Calculations with MACE-MPA-0 in MACE have given us the longitudinal speed of sound, density, transverse speed of sound and formation energy of 10 crystals of space group C2/m that contain sulfur, which are set out in the table below.

\begin{tabular}{lrrrr}
\hline
crystal & longitudinal speed of sound (km/s) & density (g/cm³) & transverse speed of sound (km/s) & formation energy (eV/atom) \\
\hline
CdBiS2I & 2.731 & 5.991 & 1.52 & -0.5151 \\
LaLuTl2S4 & 3.125 & 6.344 & 1.84 & -1.4984 \\
Cd4TeSeS2 & 3.611 & 6.354 & 1.89 & -0.4290 \\
Rb2LaLuS4 & 3.983 & 4.421 & 2.32 & -1.8590 \\
HfTiSn2S8 & 4.248 & 4.340 & 2.37 & -0.8732 \\
K2LaLuS4 & 4.259 & 3.967 & 2.50 & -1.8887 \\
Cd2SeSO8 & 4.292 & 4.394 & 2.27 & -1.2859 \\
Ge5Se3S2 & 4.589 & 5.078 & 2.52 & -0.2065 \\
Mg6Si2SO & 5.895 & 2.218 & 2.32 & -0.6788 \\
Mg4ZnS5 & 6.595 & 3.063 & 3.85 & -1.2389 \\
\hline
\end{tabular}

As the longitudinal speed of sound becomes higher, the transverse speed of sound generally becomes higher as well, though a few crystals may depart from this pattern. This tendency does not hold everywhere. Mg6Si2SO has a higher longitudinal speed of sound than K2LaLuS4 (5.895 km/s against 4.259 km/s), yet its transverse speed of sound of 2.32 km/s is lower than the 2.50 km/s of K2LaLuS4. If we group together the 3 crystals that contain cadmium, their mean transverse speed of sound comes to 1.89 km/s, while the other crystals average 2.53 km/s. Of all the entries, Mg4ZnS5 shows the highest transverse speed of sound, namely 3.85 km/s, and CdBiS2I the lowest, namely 1.52 km/s.